Using SIESTA 5.4.2, vdW-DF-cx calculations were carried out for 13 crystals with the rock-salt structure. The table holds their calculated Poisson's ratio and band gap.

\begin{tabular}{lrr}
\hline
crystal & Poisson's ratio & band gap (eV) \\
\hline
NbN & 0.3143 & 0.00 \\
HfN & 0.2627 & 0.00 \\
ZrN & 0.2569 & 0.00 \\
InAs & 0.3187 & 0.00 \\
TiN & 0.2219 & 0.00 \\
CdTe & 0.3118 & 0.00 \\
PbS & 0.2671 & 0.43 \\
MgTe & 0.2183 & 0.56 \\
PbTe & 0.2449 & 0.82 \\
BN & 0.1512 & 1.17 \\
MgSe & 0.2110 & 2.05 \\
CaS & 0.2165 & 2.29 \\
NaF & 0.2082 & 6.25 \\
\hline
\end{tabular}

Where the Poisson's ratio was higher, the band gap was usually smaller. PbS and TiN went against this tendency. PbS had the higher Poisson's ratio (0.2671 against 0.2219), yet its band gap (0.43 eV) was larger than that of TiN (0.00 eV). CaS and BN did not follow the tendency either. Although CaS had the higher Poisson's ratio, 0.2165 to 0.1512, its band gap of 2.29 eV was larger than the 1.17 eV found for BN. With an almost equal Poisson's ratio, at 0.2110 and 0.2082, MgSe and NaF still differed in the band gap, at 2.05 eV and 6.25 eV.